Calculations with LDA, carried out in the unnamed code, give the density of states near the Fermi level and volume per atom of the 12 crystals that contain molybdenum listed below. As for the mean atomic mass, it follows from the formula rather than from the calculations.

| crystal | mean atomic mass (u) | DOS within 0.2 eV of the Fermi level (states/eV per atom) | volume per atom (Å³) |
|---|---|---|---|
| TaMoSe4 (P-6m2) | 98.80 | 0.44 | 20.076 |
| VMoN2 (P6_3/mmc) | 43.73 | 0.43 | 8.991 |
| MoP (WC type) | 63.46 | 0.37 | 13.919 |
| MoO2 (rutile) | 42.65 | 0.31 | 10.569 |
| MoC (WC type) | 53.98 | 0.21 | 10.004 |
| W2MoN3 (Immm) | 84.28 | 0.56 | 9.765 |
| ReMoSe4 (P-6m2) | 99.67 | 0.52 | 19.005 |
| TiMoPb2O6 (I4/m) | 65.42 | 0.37 | 11.989 |
| WMo2 (CdI2 type) | 125.25 | 0.56 | 15.168 |
| Ba2TiMoO6 (Fm-3m) | 51.45 | 0.31 | 12.383 |
| MoC (P6_3mc) | 53.98 | 0.42 | 11.493 |
| NbMoSe2S2 (P3m1) | 68.49 | 0.46 | 18.725 |

Where the mean atomic mass is higher, the density of states near the Fermi level is mostly higher too. An exception to the tendency is found in MoP and VMoN2, where the mean atomic mass is higher for MoP (63.46 u versus 43.73 u) while the density of states near the Fermi level of MoP is lower (0.37 states/eV per atom versus 0.43 states/eV per atom).